### Crystals that contain silicon: formation energies

Calculations with PBE in Quantum ESPRESSO gave the formation energies of 12 crystals that contain silicon shown in the table. The mean atomic mass is not a calculated result. It follows from the chemical formula.

| crystal | structure | mean atomic mass (u) | formation energy (eV/atom) |
|---|---|---|---|
| Au2SiS3 | Cc | 86.37 | -0.3240 |
| W3Si5Ge | Fmm2 | 84.95 | -0.2505 |
| Pd2SiGe | Pmma | 78.39 | -0.4214 |
| FePtSi2 | P2_1 | 76.77 | -0.4119 |
| ZrSi | Cmcm | 59.65 | -0.9481 |
| Ti3Co3Si2Ge | P-6 | 49.91 | -0.7233 |
| Co7Si4 | P-6m2 | 47.72 | -0.3552 |
| Co3NiSi4 | P2_1 | 43.48 | -0.5397 |
| Si7Sn | R3m | 39.41 | 0.0887 |
| Si5PbN8 | R-3m | 32.83 | -0.3393 |
| Ca6SiCO2 | Fm-3m | 31.26 | -1.0560 |
| NbSi7C8 | R3m | 24.10 | -0.1595 |

In this table, formation energy does not follow mean atomic mass in any clear way. Formation energy: maximum 0.0887 eV/atom for Si7Sn, minimum -1.0560 eV/atom for Ca6SiCO2.